We calculated the Poisson's ratio, bulk modulus and longitudinal speed of sound of 12 crystals that contain aluminium with PBEsol in VASP, and the results are listed below.

```
crystal,structure,Poisson's ratio,bulk modulus (GPa),longitudinal speed of sound (km/s)
MnAl2,fluorite,0.3356,81,5.78
AlCuS2,Pmn2_1,0.3314,83,5.94
Al2GaInS6,R3,0.3049,94,6.21
AlIn3SbAs3,R3m,0.3003,53,4.04
AlAgAs2P2,C2,0.2945,58,4.50
Al4PN3,P3m1,0.2940,151,9.06
AlCoRu,I4mm,0.2889,214,6.51
NbAlO4,P2_12_12,0.2889,212,8.37
YAlGaInO6,R3,0.2827,163,6.67
Zr4AlSiN2,P-6m2,0.2499,162,7.00
HfAlB4,Pmmm,0.2359,233,7.57
YSc2Al3N6,C2/m,0.2225,210,9.37
```

Looking down the bulk modulus column, the largest value belongs to HfAlB4 (233 GPa) and the smallest to AlIn3SbAs3 (53 GPa). On the whole, crystals with a higher Poisson's ratio have a lower bulk modulus, though not every pair follows this. Not all crystals follow this pattern. The Poisson's ratio is higher for AlCoRu (0.2889) than for Zr4AlSiN2 (0.2499), whereas the bulk modulus of AlCoRu (214 GPa) is higher than that of Zr4AlSiN2 (162 GPa). Compare AlAgAs2P2 with Al4PN3: the Poisson's ratio is almost equal, 0.2945 against 0.2940, while the bulk modulus is 58 GPa against 151 GPa.